The table below collects the Young's modulus, bulk modulus, density and formation energy of 14 crystals of space group Pmmm that contain silicon, all of which were calculated with PET-OMAD-S in UPET.

| crystal | Young's modulus (GPa) | bulk modulus (GPa) | density (g/cm³) | formation energy (eV/atom) |
|---|---|---|---|---|
| HfWSiC | 225 | 194.2 | 11.88 | 0.29 |
| ZrWSi2 | 180 | 168.2 | 8.72 | -0.22 |
| V2SiGe | 191 | 169.8 | 6.33 | -0.26 |
| V4Si3Ge | 198 | 166.2 | 5.79 | -0.33 |
| Ti3TaSi2Ge2 | 122 | 138.7 | 7.18 | -0.48 |
| Ti3VSi2Ge2 | 86 | 132.8 | 5.68 | -0.48 |
| Hf2SiGe | 109 | 124.1 | 10.71 | -0.53 |
| Ti2NbVPdSi3 | 165 | 165.0 | 6.32 | -0.55 |
| Ti3VSi4 | 142 | 143.7 | 4.62 | -0.55 |
| Ti2SiGe | 103 | 127.7 | 5.50 | -0.57 |
| ZrHfTi2Si4 | 115 | 125.2 | 6.31 | -0.57 |
| Ti7TaSi8 | 135 | 136.5 | 5.36 | -0.58 |
| ZrTiSiGe | 99 | 120.0 | 6.04 | -0.58 |
| ZrTi7Si8 | 127 | 130.0 | 4.65 | -0.61 |

Within this set, HfWSiC has the highest density, at 11.88 g/cm³, whereas Ti3VSi4 has the lowest density, at 4.62 g/cm³. Looking across the table, the density is mostly higher where the formation energy is higher, even if this does not hold for every pair of crystals. The comparison between Ti3VSi4 and ZrTiSiGe does not fit this picture. The formation energy of Ti3VSi4 is -0.55 eV/atom, higher than the -0.58 eV/atom of ZrTiSiGe, but the density of Ti3VSi4 is lower, at 4.62 g/cm³ compared with 6.04 g/cm³. A further exception is found for V2SiGe and Hf2SiGe. Of the two, V2SiGe has the higher formation energy (-0.26 eV/atom against -0.53 eV/atom), yet its density of 6.33 g/cm³ is lower than the 10.71 g/cm³ of Hf2SiGe. The 3 crystals that contain hafnium have a mean density of 9.63 g/cm³, while the remaining ones have a mean of 6.02 g/cm³.